Table of mean nearest-neighbour distance and band gap for sheets that contain calcium

Below are the mean nearest-neighbour distance and band gap of 10 sheets that contain calcium. All values come from calculations with PBE+D3(BJ) in GPAW.

```
crystal	form	mean nearest-neighbour distance (Å)	band gap (eV)
CaCuCl4	single layer	2.47	0.000
CaHgCl4	single layer	2.72	2.753
CaCdBr4	2 layers	2.82	3.242
CaClF	single layer	2.51	3.440
CaMg2I6	2 layers	2.94	3.606
CaCdCl4	single layer	2.67	4.145
CaZnCl4	single layer	2.53	4.224
CaMgCl4	2 layers	2.55	5.327
CaMg2Cl6	2 layers	2.53	5.406
CaCl2	parallel, Cl over Cl	2.74	5.611
```

The band gap does not rise or fall with the mean nearest-neighbour distance in any consistent manner here.